## The mean nearest-neighbour distance and density of crystals that contain molybdenum

For 11 crystals that contain molybdenum, we calculated the mean nearest-neighbour distance and density with PET-MAD-S 1.6, using UPET 0.3.1, and gathered the results in the table. The mean atomic mass is simply worked out from the formula, not calculated like the other properties.

| crystal | structure | mean atomic mass (u) | mean nearest-neighbour distance (Å) | density (g/cm³) |
|---|---|---|---|---|
| IrMo3 | Pm-3n | 120 | 2.56 | 13.0 |
| TiRu6Mo | P-6m2 | 94 | 2.68 | 11.1 |
| TaReMo2P4 | Pmm2 | 85 | 2.45 | 9.7 |
| ZrMoSe5 | I4mm | 83 | 2.42 | 3.4 |
| Nb2Mo2As3C | P3m1 | 77 | 2.45 | 8.4 |
| HfCo2MoSi2 | Pmc2_1 | 75 | 2.37 | 9.4 |
| Zr2TiMoSi4 | Pm | 55 | 2.51 | 5.7 |
| MoC | P3m1 | 54 | 2.05 | 7.5 |
| HfMoO5 | I4mm | 51 | 1.85 | 4.4 |
| CaMoO3 | I4/mcm | 37 | 2.08 | 5.2 |
| NaMoO3F | P2_1/m | 31 | 1.91 | 3.8 |

Look down the table and a trend appears: crystals whose mean atomic mass is higher usually have a mean nearest-neighbour distance that is larger. Not every crystal fits. ZrMoSe5 has a mean atomic mass of 83 u and Zr2TiMoSi4 one of 55 u, so the mean atomic mass of ZrMoSe5 is higher. Yet the mean nearest-neighbour distance of ZrMoSe5 is smaller: 2.42 Å against 2.51 Å. No crystal in the table exceeds the mean nearest-neighbour distance of TiRu6Mo, at 2.68 Å, and none falls below that of HfMoO5, at 1.85 Å.